The table below lists 8 crystals with the rock-salt structure together with their lattice parameter a, entropy at 298 K and bulk modulus, all of which were calculated with PBE in Quantum ESPRESSO 7.5.

| crystal | a (Å) | entropy at 298 K (J/(K·mol of atoms)) | bulk modulus (GPa) |
|---|---|---|---|
| CaS | 5.7100 | 28.74 | 57.20 |
| SrO | 5.1868 | 28.45 | 84.90 |
| BaTe | 7.0705 | 51.33 | 28.64 |
| PbTe | 6.5627 | 56.35 | 38.64 |
| CaSe | 5.9574 | 35.96 | 47.94 |
| YSe | 5.7677 | 39.39 | 79.24 |
| InTe | 6.2751 | 52.13 | 40.57 |
| LiF | 4.0594 | 18.94 | 67.36 |

SrO stands out with a bulk modulus of 84.90 GPa, the highest in the table, while the bulk modulus of BaTe, at 28.64 GPa, is the lowest. On the whole, the lattice parameter a and the bulk modulus move in opposite directions: where the lattice parameter a is larger, the bulk modulus is mostly lower, with some exceptions.

A counterexample is provided by SrO, whose lattice parameter a of 5.1868 Å is larger than the 4.0594 Å of LiF, while its bulk modulus (84.90 GPa) is nevertheless higher than the 67.36 GPa of LiF. Grouping the table in two, the 3 crystals that contain tellurium reach a mean bulk modulus of 35.95 GPa, and the other crystals one of 67.33 GPa.